# Table of minimum direct gap and ionisation energy for sheets that contain germanium

The table below gives the minimum direct gap and ionisation energy of 6 sheets that contain germanium, calculated with LDA in Quantum ESPRESSO.

| crystal | minimum direct gap (eV) | ionisation energy (eV) |
|---|---|---|
| GeF4 | 5.056 | 10.984 |
| GeO | 2.095 | 5.858 |
| GaGeTe | 1.067 | 5.186 |
| MgGe2O3 | 2.526 | 4.950 |
| Ge2TeSe | 0.495 | 4.306 |
| GeTe | 0.794 | 4.256 |

Of all the crystals listed, GeF4 has the largest minimum direct gap (5.056 eV) and Ge2TeSe the smallest (0.495 eV). On the whole, ionisation energy and minimum direct gap move in the same direction here. Crystals with a higher ionisation energy mostly show a larger minimum direct gap. GeO and MgGe2O3 run against this: GeO has the higher ionisation energy (5.858 eV against 4.950 eV), yet its minimum direct gap is smaller (2.095 eV against 2.526 eV).